Minimum optical phonon frequency, Debye temperature and Young's modulus for a set of crystals that contain oxygen

Here we look at 11 crystals that contain oxygen. Their minimum optical phonon frequency, Debye temperature and Young's modulus were calculated in MACE with MACE-MPA-0+D3(BJ), and the table below shows the results.

\begin{tabular}{lrrrr}
\hline
crystal & structure & min. optical phonon at Γ (cm⁻¹) & elastic Debye temperature (K) & Young's modulus (GPa) \\
\hline
TiSiO4 & Cmmm & 180 & 965 & 395.0 \\
ZrGeO4 & P4/nbm & 142 & 538 & 200.3 \\
Y3NbO7 & Pnma & 32 & 505 & 177.8 \\
ZrGeO4 & P2\_1/c & 65 & 617 & 249.4 \\
TiSiO4 & F-43m & -76 & 457 & 72.1 \\
MgZn4O5 & R3m & 57 & 420 & 113.0 \\
RbScHf2O6 & Amm2 & 85 & 439 & 180.8 \\
LaYAl2O6 & Imm2 & 59 & 659 & 284.2 \\
Ba3ZrSn2O9 & Cmmm & 78 & 485 & 214.9 \\
Cd3Te3O10 & P2\_1 & 43 & 260 & 60.0 \\
Sr2SiO4 & I4/mmm & 146 & 585 & 215.5 \\
\hline
\end{tabular}

Crystals with a higher minimum optical phonon frequency tend to have a higher Young's modulus as well. Contrary to this tendency, ZrGeO4 (P4/nbm) has a higher minimum optical phonon frequency than LaYAl2O6 (142 cm⁻¹ against 59 cm⁻¹), while its Young's modulus is lower (200.3 GPa against 284.2 GPa). As for the minimum optical phonon frequency, the two ends of the range are marked by TiSiO4 (Cmmm) with 180 cm⁻¹ and by TiSiO4 (F-43m) with -76 cm⁻¹. The phonon table follows the common convention of printing imaginary frequencies as negative numbers. A structure with one or more of them is not stable in the form that was calculated.